### Table of Fermi velocity and density of states near the Fermi level for crystals of space group P4/mmm

The following table covers 20 crystals of space group P4/mmm. The Fermi velocity and density of states near the Fermi level given there were calculated in Elk with AM05. Before these calculations, the structures were relaxed with PBEsol. The mean atomic mass is simply derived from the formula and is not a calculated result.

```json
[
  {"crystal": "TaW", "mean Fermi velocity (×10⁵ m/s)": 6.657, "mean atomic mass (u)": 182.39, "DOS within 0.2 eV of the Fermi level (states/eV per atom)": 0.712},
  {"crystal": "Ti2ZnPt", "mean Fermi velocity (×10⁵ m/s)": 2.940, "mean atomic mass (u)": 89.05, "DOS within 0.2 eV of the Fermi level (states/eV per atom)": 0.979},
  {"crystal": "Ta2PtW", "mean Fermi velocity (×10⁵ m/s)": 3.947, "mean atomic mass (u)": 185.20, "DOS within 0.2 eV of the Fermi level (states/eV per atom)": 0.788},
  {"crystal": "TiAl", "mean Fermi velocity (×10⁵ m/s)": 3.728, "mean atomic mass (u)": 37.42, "DOS within 0.2 eV of the Fermi level (states/eV per atom)": 0.902},
  {"crystal": "HfTiN2", "mean Fermi velocity (×10⁵ m/s)": 7.522, "mean atomic mass (u)": 63.59, "DOS within 0.2 eV of the Fermi level (states/eV per atom)": 0.398},
  {"crystal": "Al2CuRh", "mean Fermi velocity (×10⁵ m/s)": 7.144, "mean atomic mass (u)": 55.10, "DOS within 0.2 eV of the Fermi level (states/eV per atom)": 0.295},
  {"crystal": "HfGeN2", "mean Fermi velocity (×10⁵ m/s)": 7.261, "mean atomic mass (u)": 69.78, "DOS within 0.2 eV of the Fermi level (states/eV per atom)": 0.363},
  {"crystal": "Al2CoCu", "mean Fermi velocity (×10⁵ m/s)": 4.397, "mean atomic mass (u)": 44.11, "DOS within 0.2 eV of the Fermi level (states/eV per atom)": 0.485},
  {"crystal": "HfW", "mean Fermi velocity (×10⁵ m/s)": 4.831, "mean atomic mass (u)": 181.17, "DOS within 0.2 eV of the Fermi level (states/eV per atom)": 0.998},
  {"crystal": "NiRuGe2", "mean Fermi velocity (×10⁵ m/s)": 4.270, "mean atomic mass (u)": 76.26, "DOS within 0.2 eV of the Fermi level (states/eV per atom)": 0.501},
  {"crystal": "Ti2PtW", "mean Fermi velocity (×10⁵ m/s)": 3.984, "mean atomic mass (u)": 118.66, "DOS within 0.2 eV of the Fermi level (states/eV per atom)": 0.612},
  {"crystal": "Fe2CoNi", "mean Fermi velocity (×10⁵ m/s)": 3.101, "mean atomic mass (u)": 57.33, "DOS within 0.2 eV of the Fermi level (states/eV per atom)": 1.073},
  {"crystal": "NbW", "mean Fermi velocity (×10⁵ m/s)": 7.426, "mean atomic mass (u)": 138.37, "DOS within 0.2 eV of the Fermi level (states/eV per atom)": 0.636},
  {"crystal": "Hf2MnNi", "mean Fermi velocity (×10⁵ m/s)": 3.521, "mean atomic mass (u)": 117.65, "DOS within 0.2 eV of the Fermi level (states/eV per atom)": 0.735},
  {"crystal": "TaCo2Rh", "mean Fermi velocity (×10⁵ m/s)": 3.056, "mean atomic mass (u)": 100.43, "DOS within 0.2 eV of the Fermi level (states/eV per atom)": 0.847},
  {"crystal": "TiW", "mean Fermi velocity (×10⁵ m/s)": 3.702, "mean atomic mass (u)": 115.85, "DOS within 0.2 eV of the Fermi level (states/eV per atom)": 1.263},
  {"crystal": "NiPt", "mean Fermi velocity (×10⁵ m/s)": 2.798, "mean atomic mass (u)": 126.89, "DOS within 0.2 eV of the Fermi level (states/eV per atom)": 1.952},
  {"crystal": "ZrHfN2", "mean Fermi velocity (×10⁵ m/s)": 10.145, "mean atomic mass (u)": 74.43, "DOS within 0.2 eV of the Fermi level (states/eV per atom)": 0.307},
  {"crystal": "PtWMo2", "mean Fermi velocity (×10⁵ m/s)": 6.029, "mean atomic mass (u)": 142.71, "DOS within 0.2 eV of the Fermi level (states/eV per atom)": 0.807},
  {"crystal": "WMo", "mean Fermi velocity (×10⁵ m/s)": 6.745, "mean atomic mass (u)": 139.90, "DOS within 0.2 eV of the Fermi level (states/eV per atom)": 0.796}
]
```

There is a general tendency for the Fermi velocity to be lower where the density of states near the Fermi level is higher. This does not hold for HfW and Hf2MnNi. The density of states near the Fermi level of HfW is higher, at 0.998 states/eV per atom against 0.735 states/eV per atom, but its Fermi velocity is higher, at 4.831 ×10⁵ m/s against 3.521 ×10⁵ m/s.